Listed below are the calculated distance to the site's neighbours and maximum gap near the Fermi level of 16 point defects in crystals that contain phosphorus. All values come from LDA calculations carried out in CP2K.

<table>
<tr><th>crystal</th><th>crystal structure</th><th>defect</th><th>mean distance to neighbours (Å)</th><th>max. gap near the Fermi level (eV)</th></tr>
<tr><td>Ga4InP5</td><td>R3m</td><td>8.33% Zn</td><td>2.33</td><td>1.11</td></tr>
<tr><td>Ga3In2P5</td><td>Imm2</td><td>As-doped, cell of 30 atoms</td><td>2.44</td><td>0.94</td></tr>
<tr><td>Al2AsP</td><td>P3m1</td><td>Sn-doped, cell of 32 atoms</td><td>2.57</td><td>0.88</td></tr>
<tr><td>Al4AsP3</td><td>Pm</td><td>12.5% Zn</td><td>2.36</td><td>1.54</td></tr>
<tr><td>ZnSiP2</td><td>I-42d</td><td>Sb-doped, cell of 32 atoms</td><td>2.53</td><td>0.85</td></tr>
<tr><td>AlGa3P4</td><td>P-42m</td><td>16.7% Si, +2.4% biaxial strain in the (001) plane</td><td>2.32</td><td>0.81</td></tr>
<tr><td>AlBPN</td><td>P-6m2</td><td>25% Ti, +1.5% biaxial strain in the (0001) plane</td><td>1.89</td><td>0.50</td></tr>
<tr><td>Al2InAsP2</td><td>Cm</td><td>12.5% Se</td><td>2.59</td><td>0.92</td></tr>
<tr><td>AlPS4</td><td>P-42c</td><td>Sn-doped, cell of 24 atoms</td><td>2.56</td><td>1.10</td></tr>
<tr><td>B6P5N</td><td>Cm</td><td>6.67% S</td><td>1.96</td><td>1.07</td></tr>
<tr><td>GaAlP2</td><td>P-4m2</td><td>Mg-doped, cell of 32 atoms</td><td>2.47</td><td>1.48</td></tr>
<tr><td>ZnSnP2</td><td>I-42d</td><td>10% Te</td><td>2.77</td><td>0.49</td></tr>
<tr><td>GaP</td><td>zinc blende</td><td>6.25% Bi</td><td>2.59</td><td>1.08</td></tr>
<tr><td>Al5AsP4</td><td>R3m</td><td>C-doped, cell of 30 atoms</td><td>1.98</td><td>1.06</td></tr>
<tr><td>Ga2AsP</td><td>Cm</td><td>8.33% Sn</td><td>2.54</td><td>0.75</td></tr>
<tr><td>Al2Ga2AsP3</td><td>Amm2</td><td>12.5% Cd</td><td>2.51</td><td>1.13</td></tr>
</table>

Among these crystals, the distance to the site's neighbours of ZnSnP2 with 10% Te is the largest, at 2.77 Å. That of AlBPN with 25% Ti is the smallest, at 1.89 Å. There is no clear tendency linking the distance to the site's neighbours to the maximum gap near the Fermi level here.